## Band gaps across crystals that contain caesium

We calculate the band gaps of 16 crystals that contain caesium with HSE06@PBE, running GPAW, and collect the results in this table. Before these calculations, we relax all crystal structures with r2SCAN. The calculations do not produce the mean atomic mass. We compute it from the formula.

```
crystal,structure,mean atomic mass (u),band gap (eV)
CsKPO3F,Pnma,38.6,6.6
CsLiZnF4,P4/mmm,40.2,6.3
CsCaF3,cubic perovskite,46.0,9.3
Cs2NaYCl6,Fm-3m,59.0,6.7
CsIO3,R3m,61.6,4.2
Cs4GeSnCl12,R-3m,63.8,3.7
Cs2NaLaCl6,Fm-3m,64.0,6.6
CsAlBr2Cl2,R3m,65.1,1.8
Cs2Ca2Br3Cl3,Pmm2,69.2,5.8
CsAgCl2,P4/nmm,77.9,3.7
Cs2PdC2,P-3m1,79.3,2.7
CsTaS3,P6_3mc,82.0,1.3
Cs4GeSnI7Cl5,P1,99.4,1.3
Cs5NaSe3,P-62m,102.7,2.0
CsLuSeS,P2_1/m,104.7,2.7
CsPbI2Br,Pmmm,134.8,2.8
```

As a rule, though not without exceptions, the band gap is smaller where the mean atomic mass is higher. The tendency does not hold for CsPbI2Br and CsAlBr2Cl2. Although CsPbI2Br has a higher mean atomic mass (134.8 u, against 65.1 u for CsAlBr2Cl2), its band gap of 2.8 eV is larger than the 1.8 eV of CsAlBr2Cl2. Averaged over the 3 crystals that contain fluorine, the band gap comes to 7.4 eV. The other crystals give a mean of 3.5 eV. Nearly equal mean atomic masses (64.0 u for Cs2NaLaCl6, 65.1 u for CsAlBr2Cl2) go with clearly different band gaps (6.6 eV and 1.8 eV).